## Formation energy and band gap for crystals that contain oxygen

For 8 crystals that contain oxygen, the formation energy and band gap were calculated in SIESTA at the RPBE level and are listed in the table. The column for mean atomic mass is taken from the formula of each crystal rather than calculated.

| crystal | structure | formation energy (eV/atom) | mean atomic mass (u) | band gap (eV) |
|---|---|---|---|---|
| HfPbSO2 | P4/mmm | -1.948 | 89.9 | 1.4 |
| HfWO4 | Pnc2 | -2.363 | 71.1 | 0.0 |
| HfO2 | P4_2/mnm | -3.497 | 70.2 | 3.9 |
| KHf2BiO6 | Amm2 | -2.569 | 70.1 | 3.2 |
| Hf3GeO8 | P3 | -2.770 | 61.3 | 4.7 |
| ZnCdO2 | P4/mmm | -1.183 | 52.4 | 0.0 |
| SnO2 | I-42d | -1.111 | 50.2 | 2.2 |
| Si6GeSnO16 | C2 | -2.228 | 25.7 | 3.6 |

Sorting by formation energy roughly reverses the order by band gap: a higher formation energy mostly goes with a smaller band gap. An exception appears with SnO2, whose formation energy of -1.111 eV/atom exceeds that of HfWO4 (-2.363 eV/atom). Its band gap, 2.2 eV, is nevertheless larger than that of HfWO4, 0.0 eV. The formation energy is highest for SnO2 and lowest for HfO2, with values of -1.111 eV/atom and -3.497 eV/atom. Crystals that contain hafnium (5 of them) average -2.629 eV/atom in formation energy, compared with -1.507 eV/atom for the remaining entries.

Measured band gaps are usually larger than those from RPBE.